I used VASP with G0W0@r2SCAN to calculate the band gaps of 15 crystals that contain sulfur, and the table lists the results. Before these calculations, I relaxed the crystal structures with HSE06. The column of mean atomic masses is derived from the formulas alone.

```
crystal	structure	mean atomic mass (u)	band gap (eV)
CdCu2SnSe2S2	C2	72.53	0.3
CdSn5S6	C2/m	74.86	0.4
Cu2ZnSnS4	I-4	54.93	0.9
SnS	Pnma	75.38	1.4
Zr2HfTiS4O4	C2	50.09	1.7
Ag2GeS3	Cmc2_1	64.09	1.7
Cd4SeS3	Cm	78.10	2.0
ZnGeS3	R-3	46.84	2.2
AgHgSI	Pmma	116.86	2.4
Mg2InAgS4	I-42m	49.94	3.1
Mg4GaInAg2S8	Amm2	47.12	3.4
Mg2TeS	Cm	52.07	3.5
Mg4TeS3	Cm	40.12	3.6
MgS	P3m1	28.18	5.3
MgS	wurtzite	28.18	5.3
```

As a tendency, the band gap and the mean atomic mass run in opposite directions: the crystals whose band gap is larger mostly have a mean atomic mass that is lower. AgHgSI does not fit this tendency: its band gap is larger than that of Cu2ZnSnS4 (2.4 eV against 0.9 eV), yet its mean atomic mass is higher (116.86 u against 54.93 u). Taking the 6 crystals that contain magnesium as a group, I obtain a mean band gap of 4.0 eV, against 1.4 eV for all other entries.